The table below lists the density of states near the Fermi level and defect formation energy of 7 point defects in crystals that contain silver, calculated with r2SCAN in VASP.

| crystal | crystal structure | defect | DOS within 0.4 eV of the Fermi level (states/eV per atom) | defect formation energy (eV) |
|---|---|---|---|---|
| TiZn3AgP4 | P-43m | Ti-on-P antisite, cell of 36 atoms | 0.15 | −2.781 |
| Li2In2Ag | R3m | Li-on-Ag antisite, cell of 35 atoms | 0.20 | −0.506 |
| AgSbTe2 | R-3m | Li interstitial, cell of 29 atoms | 0.21 | −0.707 |
| CsAgF3 | I4/mcm | Cs vacancy, cell of 29 atoms | 0.22 | 5.503 |
| CrAg2O2 | P-3m1 | Ag-on-Cr antisite, cell of 35 atoms | 0.27 | 6.628 |
| InAg3 | P-3m1 | In-on-Ag antisite (next to 12 Ag), cell of 36 atoms | 0.30 | −0.354 |
| Ti4Al5Ag | P4/mmm | Ti vacancy (site 2 of 2), cell of 39 atoms | 0.62 | 1.893 |

As a rule, though not in every case, the density of states near the Fermi level is higher where the defect formation energy is higher. The tendency does not hold for the Cs vacancy in CsAgF3 and the In-on-Ag antisite in InAg3. The defect formation energy is 5.503 eV for the Cs vacancy in CsAgF3 and −0.354 eV for the In-on-Ag antisite in InAg3, while the density of states near the Fermi level is 0.22 states/eV per atom and 0.30 states/eV per atom respectively, so the density of states near the Fermi level of the Cs vacancy in CsAgF3 is lower.

Another such case is the Ag-on-Cr antisite in CrAg2O2. Its defect formation energy is higher than that of the Ti vacancy in Ti4Al5Ag (6.628 eV and 1.893 eV respectively), yet its density of states near the Fermi level is lower (0.27 states/eV per atom as opposed to 0.62 states/eV per atom). In terms of defect formation energy, the extremes are the Ag-on-Cr antisite in CrAg2O2 (6.628 eV) and the Ti-on-P antisite in TiZn3AgP4 (−2.781 eV). Only neutral defects are considered, and atoms added or removed are exchanged with the pure elements.